**Table of outward shift of the neighbours and defect formation energy for point defects in crystals that contain silicon**

Here are 9 point defects in crystals that contain silicon. For each I give the outward shift of the neighbours and defect formation energy as I calculated them at the PET-MAD-S 1.6 level with UPET.

| crystal | crystal structure | defect | mean outward shift of neighbours (Å) | defect formation energy (eV) |
|---|---|---|---|---|
| Si2GeC | Pmn2_1 | Si-on-C antisite, cell of 32 atoms | 0.3 | 0.254 |
| Si3Ge3N8 | R-3m | Ge vacancy (4-fold site), cell of 27 atoms | 0.2 | 8.696 |
| PtSiS | P2_13 | Pt vacancy, cell of 23 atoms | 0.2 | 4.906 |
| TaSi2C3 | P3m1 | Ta-on-Si antisite (site 4 of 4), cell of 48 atoms | 0.1 | 0.573 |
| TiSi | Cmmm | Si-on-Ti antisite, cell of 32 atoms | 0.0 | 0.688 |
| Si3Ge | Cmcm | Si-on-Ge antisite, cell of 32 atoms | 0.0 | 0.010 |
| WMoSi4 | P2 | W vacancy (site 2 of 3), cell of 35 atoms | −0.1 | 2.124 |
| Ge2SiN4 | Cc | Si-on-Ge antisite (site 2 of 2), cell of 28 atoms | −0.1 | −2.464 |
| SiGe | Ama2 | Ge vacancy (next to 3 Ge and 1 Si), cell of 31 atoms | −0.4 | 3.055 |

There is no pattern I can make out linking outward shift of the neighbours to defect formation energy for these crystals. Of all the crystals here, the Ge vacancy in Si3Ge3N8 has the highest defect formation energy, 8.696 eV, and the Si-on-Ge antisite in Ge2SiN4 the lowest defect formation energy, −2.464 eV.

These are neutral defects, with energies referred to the pure elements for the atoms added or removed.